Mean nearest-neighbour distance and net spin moment per atom for a set of crystals that contain barium

We used the unnamed code with LDA to calculate the mean nearest-neighbour distance and net spin moment per atom of 10 crystals that contain barium. The table shows the values.

| crystal | structure | mean nearest-neighbour distance (Å) | net moment per atom (μB) |
|---|---|---|---|
| BaVS3 | P6_3/mmc | 2.52 | 0.089 |
| Ba3VO5 | I4/mcm | 2.17 | 0.110 |
| BaCaRu2O6 | Imm2 | 2.05 | 0.115 |
| BaRu2PbO6 | Imm2 | 2.08 | 0.224 |
| BaSrRu2O6 | Imm2 | 2.08 | 0.227 |
| BaLaFe2O6 | Fm-3m | 2.06 | 0.621 |
| BaEuTi2O6 | I-42m | 2.08 | 0.680 |
| BaSr2Co3O6 | C2 | 2.00 | 0.739 |
| Ba2SrCo3O6 | C2 | 2.02 | 0.742 |
| BaCoO2 | P3_121 | 2.04 | 0.747 |

In general, a larger mean nearest-neighbour distance goes with a smaller net spin moment per atom, with some exceptions. An exception is BaEuTi2O6. Its mean nearest-neighbour distance is larger than that of BaCaRu2O6 (2.08 Å against 2.05 Å), but its net spin moment per atom is larger: 0.680 μB against 0.115 μB. BaCoO2 and BaSr2Co3O6 are also an exception. BaCoO2 has the larger mean nearest-neighbour distance (2.04 Å against 2.00 Å), yet its net spin moment per atom is larger (0.747 μB against 0.739 μB). For the 3 crystals that contain cobalt, the mean net spin moment per atom is 0.743 μB, against 0.295 μB for the rest. At 0.747 μB, the net spin moment per atom of BaCoO2 is the largest in the set. The net spin moment per atom of BaVS3 is the smallest, at 0.089 μB.